Each of the 9 crystals of space group R3m in the table has its formation energy, elastic constant C12 and Young's modulus listed, as calculated with MACE-MPA-0 in MACE 0.3.16. Keep in mind that these calculations say nothing about whether every crystal here can actually be made. Some exist only on paper.

```
crystal     formation energy (eV/atom)  C12 (GPa)  Young's modulus (GPa)
In5B2Sb7                          0.22         33                     45
BaZrPI                           −1.05         17                     47
Al2In3Sb4P                       −0.15         33                     54
Mg2Zn3Se5                        −0.93         41                     57
GaIn4As2P3                       −0.24         43                     67
AlGa4P2N3                        −0.44         51                    131
TiTaNb2Co8                       −0.21        173                    196
ZrHf2SnO8                        −3.09        150                    256
Co7W3Mo3                         −0.03        168                    268
```

No crystal here exceeds the formation energy of In5B2Sb7, which is 0.22 eV/atom, and none falls below that of ZrHf2SnO8, which is −3.09 eV/atom. Sorting the crystals by Young's modulus leaves the formation energies without a clear trend. For the 3 crystals that contain indium, the mean formation energy is −0.06 eV/atom. For all other crystals it is −0.96 eV/atom.